### Electronic permittivity and mean nearest-neighbour distance of crystals that contain lithium

Given below: electronic permittivity and mean nearest-neighbour distance of 11 crystals that contain lithium. All values were calculated with PBEsol, using VASP 6.6.1.

```
crystal,structure,electronic relative permittivity,mean nearest-neighbour distance (Å)
Li2LuYF8,I-4,2.38,1.9460
LiH2ClO,Cmcm,2.76,1.4209
Cs2LiAgCl4,P4mm,3.04,2.6964
Li3TaS4,P-43m,3.05,2.3595
K3LiI4,Pm-3m,3.16,3.4112
Rb3NaLi4O4,Pm,3.22,2.1497
LiScO2,P4_12_12,3.47,1.9593
Li4I3Br,Pm-3m,4.14,2.9003
Li2MgTa2O7,I4/mmm,4.63,2.0178
LiAg3Cl4,Pm-3m,4.86,2.7009
CaLiH3,cubic perovskite,5.47,1.9371
```

The highest electronic permittivity belongs to CaLiH3, at 5.47. The lowest belongs to Li2LuYF8, at 2.38. There is no clear relation between the electronic permittivity and the mean nearest-neighbour distance of these crystals. Similar electronic permittivity, different mean nearest-neighbour distance: K3LiI4 has 3.16 and 3.4112 Å, Rb3NaLi4O4 has 3.22 and 2.1497 Å.